Crystals of space group I4/mcm: density and volume per atom

Listed below are the density and volume per atom of 12 crystals of space group I4/mcm, as calculated in SIESTA with LDA. Whereas the other quantities were calculated, the mean atomic mass is fixed by the chemical formula.

| crystal | mean atomic mass (u) | density (g/cm³) | volume per atom (Å³) |
|---|---|---|---|
| SrTiO3 | 36.70 | 5.3 | 11.50 |
| KHF2 | 19.53 | 2.7 | 12.06 |
| SrSbNO2 | 51.08 | 6.5 | 13.03 |
| SrSnO3 | 50.87 | 6.5 | 13.07 |
| Ti2Fe | 50.53 | 6.0 | 14.00 |
| W5Si3 | 125.43 | 14.9 | 14.01 |
| BaZrO3 | 55.31 | 6.4 | 14.32 |
| Zr2Fe | 79.43 | 7.6 | 17.44 |
| ZnPbSe2 | 107.63 | 7.9 | 22.53 |
| GaTe | 98.66 | 6.3 | 25.84 |
| PbSe2 | 121.71 | 7.7 | 26.17 |
| InTlTe2 | 143.60 | 7.7 | 30.81 |

In most cases, a higher mean atomic mass is accompanied by a larger volume per atom. The tendency does not hold for W5Si3 and GaTe. The mean atomic mass is 125.43 u for W5Si3 and 98.66 u for GaTe, but the volume per atom of W5Si3, 14.01 Å³, is smaller than the 25.84 Å³ of GaTe. Among the 4 crystals that contain oxygen, the volume per atom averages 12.98 Å³, whereas the remaining crystals average 20.36 Å³. Of the crystals in the table, InTlTe2 has the largest volume per atom (30.81 Å³) and SrTiO3 the smallest (11.50 Å³).